Results for crystals of space group P3m1: minimum optical phonon frequency, elastic constant C44 and Young's modulus

The table lists the minimum optical phonon frequency, elastic constant C44 and Young's modulus of 17 crystals of space group P3m1, as calculated at the SevenNet-l3i5 level with SevenNet 0.13.0.

| crystal | min. optical phonon at Γ (cm⁻¹) | C44 (GPa) | Young's modulus (GPa) |
|---|---|---|---|
| CrMoC | 174 | 75 | 206 |
| VWC | 165 | 101 | 241 |
| NbWC | 124 | 88 | 195 |
| MgBe3O4 | 122 | 39 | 187 |
| YGaN2 | 113 | 22 | 87 |
| TiTaN2 | 113 | 38 | 101 |
| TaWC | 105 | 94 | 209 |
| Ti2NbAs2C | 79 | 80 | 148 |
| MnZnSO | 78 | 12 | 51 |
| Ni2Pt2SiGe | 74 | 36 | 97 |
| AlGaInP3 | 64 | 31 | 91 |
| Ti2TaMoCN3 | 58 | 58 | 244 |
| Hf3CrMo2N6 | 42 | 84 | 270 |
| TiAl2W3C2 | 41 | 62 | 170 |
| Mn4SeS3 | 38 | 13 | 38 |
| Mg2HgTe2Se | 26 | 12 | 36 |
| Zn2Hg2SeS3 | 24 | 15 | 45 |

A tendency is observed for the Young's modulus to be higher where the elastic constant C44 is higher. A departure from this tendency is seen for NbWC and Ti2TaMoCN3. Although the elastic constant C44 of NbWC (88 GPa) is higher than that of Ti2TaMoCN3 (58 GPa), its Young's modulus is lower, at 195 GPa against 244 GPa. Averaged over the 7 crystals that contain carbon, the elastic constant C44 is 80 GPa. For the remaining crystals, the average is 30 GPa.